# Crystals that contain copper compared by volume per atom and degree of spin polarisation near the Fermi level

For 10 crystals that contain copper, the table gives the volume per atom and degree of spin polarisation near the Fermi level that optB88-vdW calculations in SIESTA yield.

| crystal | structure | volume per atom (Å³) | degree of spin polarisation (%) |
|---|---|---|---|
| CoCu | P3m1 | 11.31 | 54 |
| NaCoCuS2 | P3m1 | 17.02 | 42 |
| CoNiCu | Imm2 | 11.16 | 74 |
| Co2NiCu | P4/mmm | 11.16 | 76 |
| CoNiCu2 | Cm | 11.26 | 63 |
| Zn2CdCuO4 | Pm | 12.82 | 91 |
| ZnCu2Cl6 | C2/m | 20.19 | 92 |
| CoCuSe2 | P-4m2 | 19.94 | 32 |
| NaNiCuS2 | P3m1 | 16.85 | 19 |
| MnCu3Se2S2 | Cmm2 | 20.62 | 98 |

Although the volume per atom of ZnCu2Cl6 (20.19 Å³) almost equals that of CoCuSe2 (19.94 Å³), their degrees of spin polarisation near the Fermi level differ clearly: 92 % against 32 %. We find no clear pattern between the volume per atom and the degree of spin polarisation near the Fermi level in these crystals.